**Computed change in volume per atom, distance to the site's neighbours and density of states near the Fermi level for gallium-doped crystals that contain carbon**

The table lists the change in volume per atom, distance to the site's neighbours and density of states near the Fermi level of 8 gallium-doped crystals that contain carbon, all calculated with PBEsol in VASP.

| crystal | crystal structure | defect | change in volume (%) | mean distance to neighbours (Å) | DOS within 0.4 eV of the Fermi level (states/eV per atom) |
|---|---|---|---|---|---|
| Ti4AlAsC2 | P-6m2 | Ga-doped, cell of 32 atoms | -0.271 | 2.97 | 0.5 |
| Si3Ge3SnC | Pmm2 | Ga-doped, cell of 32 atoms | -2.238 | 2.48 | 0.2 |
| Si14GeC | P3m1 | Ga-doped, cell of 64 atoms | -0.065 | 2.34 | 0.1 |
| Si5Ge2SnC4 | P3m1 | Ga-doped, cell of 36 atoms | 0.546 | 2.13 | 0.1 |
| NbSiC2 | R3m | Ga-doped, cell of 28 atoms | 1.237 | 2.07 | 0.4 |
| Si4PbC5 | R3m | Ga-doped, cell of 40 atoms | 0.687 | 2.03 | 0.1 |
| WSiC2 | P3m1 | Ga-doped, cell of 32 atoms | 1.298 | 2.00 | 0.3 |
| TaSi5C6 | P3m1 | Ga-doped, cell of 48 atoms | 0.780 | 2.00 | 0.2 |

No clear link between the density of states near the Fermi level and the change in volume per atom appears among these crystals. Of the entries, 3 contain germanium, and their mean density of states near the Fermi level is 0.1 states/eV per atom, compared with 0.3 states/eV per atom for the remaining crystals.